## Point defects in crystals that contain antimony compared by substitution energy and distance to the site's neighbours

Values: substitution energy and distance to the site's neighbours of 7 point defects in crystals that contain antimony, obtained from MACE-MPA-0+D3(BJ) calculations run in MACE.

```
crystal,crystal structure,defect,substitution energy (eV),mean distance to neighbours (Å)
CuSbS2,Pnma,"C-doped, cell of 32 atoms",3.62,2.0132
Sc2BiSbTe2Se4,P1,"P-doped, cell of 30 atoms",0.66,2.6513
InAlSb2,P-4m2,"Ni-doped, −2.25% biaxial strain in the (001) plane, cell of 32 atoms",0.43,2.4435
Sb4Te5Se,R-3m,"Zn-doped, cell of 30 atoms",0.05,2.8291
ScSbTe3,–,"Zn-doped, sheet, cell of 20 atoms",2.45,3.2052
Sb2S3,C2/m,"As-doped, cell of 30 atoms",1.03,2.6954
Sb2As2Te3Se3,R3m,"P-doped, cell of 30 atoms",1.12,2.7746
```

Here substitution energy and distance to the site's neighbours vary without a clear connection. At the extremes of distance to the site's neighbours stand Zn-doped ScSbTe3 with 3.2052 Å and C-doped CuSbS2 with 2.0132 Å. The 4 crystals that contain tellurium have a mean distance to the site's neighbours of 2.8651 Å, the others one of 2.3840 Å.